The table lists maximum zone-centre phonon frequency without LO shift, minimum optical phonon frequency and density for 8 crystals that contain gold. We compute every value with PBE, running CP2K.

\begin{tabular}{lrrrr}
\hline
crystal & structure & max. phonon at Γ, no LO shift (cm⁻¹) & min. optical phonon at Γ (cm⁻¹) & density (g/cm³) \\
\hline
Li2GaAu & F-43m & 391 & 124.9 & 7.67 \\
Li2AuGe & F-43m & 378 & 123.1 & 7.73 \\
Li4Au & R-3m & 351 & 53.3 & 4.09 \\
CuAuSn2 & P-6m2 & 208 & 44.3 & 9.40 \\
AgAu3Se2 & R-3m & 148 & 42.1 & 11.30 \\
AuRhPb4 & I422 & 127 & 39.0 & 12.27 \\
AgAuBi2 & Immm & 146 & 23.9 & 11.20 \\
KAuBr2 & P-3m1 & 134 & 12.2 & 5.39 \\
\hline
\end{tabular}

Li2GaAu has the highest minimum optical phonon frequency in the table, 124.9 cm⁻¹, and KAuBr2 has the lowest, 12.2 cm⁻¹. The table shows a clear tendency. Crystals whose maximum zone-centre phonon frequency without LO shift is higher mostly have a minimum optical phonon frequency that is higher too. AgAuBi2 breaks this: its maximum zone-centre phonon frequency without LO shift is 146 cm⁻¹ against 127 cm⁻¹ for AuRhPb4, so it has the higher maximum zone-centre phonon frequency without LO shift, yet its minimum optical phonon frequency of 23.9 cm⁻¹ is lower than the 39.0 cm⁻¹ of AuRhPb4. Averaging the minimum optical phonon frequency over the 3 crystals that contain lithium gives 100.4 cm⁻¹. Over the remaining crystals it gives 32.3 cm⁻¹.